**Calculated formation energy and band gap of crystals of space group Fm-3m**

We calculated the formation energy and band gap of 7 crystals of space group Fm-3m with AM05 in SIESTA, and the table summarizes the results.

```
crystal    formation energy (eV/atom)  band gap (eV)
AuW3                            0.555            0.0
Ca6SiSnO2                      -1.631            0.0
Ca2TiSnO6                      -2.613            3.2
Sr2TiSnO6                      -2.761            3.1
Mg2TaAlO6                      -2.514            1.7
Ba2TiSnO6                      -2.761            2.6
Li3Ag                          -0.118            0.0
```

The series Ca2TiSnO6 3.2 eV, Sr2TiSnO6 3.1 eV, Ba2TiSnO6 2.6 eV replaces one element by the next one down its group each time. The band gap goes down at each step. The band gap and the formation energy tend to move in opposite directions here: a larger band gap usually comes with a lower formation energy. Compare Ca2TiSnO6 with Ba2TiSnO6. Although Ca2TiSnO6 has the larger band gap (3.2 eV versus 2.6 eV), its formation energy of -2.613 eV/atom is higher than the -2.761 eV/atom of Ba2TiSnO6. If we separate out the 3 crystals that contain titanium, their mean band gap comes to 3.0 eV, against 0.4 eV for the rest.

Band gaps calculated with AM05 are usually smaller than measured ones.